# Results for crystals that contain lithium: band gaps

Below you will find band gaps of 9 crystals that contain lithium. The numbers come from PBE calculations run in Quantum ESPRESSO 7.5. All structures used here come from an earlier relaxation with PBEsol. Mean atomic mass is listed for reference only. It comes from the formula, not from the calculations.

```
crystal,structure,band gap (eV),mean atomic mass (u)
LiAl2Hg2,P4/nmm,0.00,92.4
LiPbN,P4_2/mmc,0.00,76.0
KLiBi2O6,R3,0.32,56.0
LiBiO3,R-3c,0.70,52.8
LiTaO3,C2/m,4.26,47.2
Li2ZrNiS4,P2/m,0.00,36.5
SrLi4P2,R-3m,0.98,25.3
Li4BN2Cl,P4/mmm,2.39,12.8
Li3N,P6/mmm,1.11,8.7
```

In most cases a larger band gap goes along with a lower mean atomic mass. Compare KLiBi2O6 with Li2ZrNiS4: KLiBi2O6 has the larger band gap, 0.32 eV against 0.00 eV, and still its mean atomic mass is higher, 56.0 u against 36.5 u. Band gaps from PBE usually come out smaller than measured ones.